# The elastic constant C11, elastic constant C13 and formation energy of crystals of space group P3m1 that contain selenium

This table gives the elastic constant C11, elastic constant C13 and formation energy for 14 crystals of space group P3m1 that contain selenium. The values come from calculations with PET-OMat-S+D3(BJ), done in UPET.

```json
[
  {"crystal": "Ga3InSe2S2", "C11 (GPa)": 91, "C13 (GPa)": 10.34, "formation energy (eV/atom)": -0.594},
  {"crystal": "Sn4SeS7", "C11 (GPa)": 126, "C13 (GPa)": 10.66, "formation energy (eV/atom)": -0.521},
  {"crystal": "Ga4In4Se5S3", "C11 (GPa)": 76, "C13 (GPa)": 10.84, "formation energy (eV/atom)": -0.540},
  {"crystal": "Hf2Se3S", "C11 (GPa)": 124, "C13 (GPa)": 11.51, "formation energy (eV/atom)": -1.430},
  {"crystal": "Zr2Sn3Se5S5", "C11 (GPa)": 115, "C13 (GPa)": 14.10, "formation energy (eV/atom)": -0.884},
  {"crystal": "Mo4Te2Se3S3", "C11 (GPa)": 176, "C13 (GPa)": 16.62, "formation energy (eV/atom)": -0.665},
  {"crystal": "PtSn2SeS5", "C11 (GPa)": 141, "C13 (GPa)": 19.02, "formation energy (eV/atom)": -0.478},
  {"crystal": "BaBeSe2", "C11 (GPa)": 34, "C13 (GPa)": 26.66, "formation energy (eV/atom)": -0.847},
  {"crystal": "Mg3Te2Se", "C11 (GPa)": 60, "C13 (GPa)": 27.39, "formation energy (eV/atom)": -0.925},
  {"crystal": "Pt4SeS7", "C11 (GPa)": 206, "C13 (GPa)": 31.10, "formation energy (eV/atom)": -0.473},
  {"crystal": "Hg3TeSeS", "C11 (GPa)": 61, "C13 (GPa)": 32.80, "formation energy (eV/atom)": -0.120},
  {"crystal": "Cd3TeSeS", "C11 (GPa)": 66, "C13 (GPa)": 35.72, "formation energy (eV/atom)": -0.502},
  {"crystal": "MgZn2CdSe4", "C11 (GPa)": 81, "C13 (GPa)": 36.98, "formation energy (eV/atom)": -0.750},
  {"crystal": "MgZn2CdSe2S2", "C11 (GPa)": 87, "C13 (GPa)": 39.54, "formation energy (eV/atom)": -0.840}
]
```

The formation energy is highest for Hg3TeSeS, with -0.120 eV/atom. It is lowest for Hf2Se3S, with -1.430 eV/atom. For these crystals, the formation energy and the elastic constant C11 appear unrelated.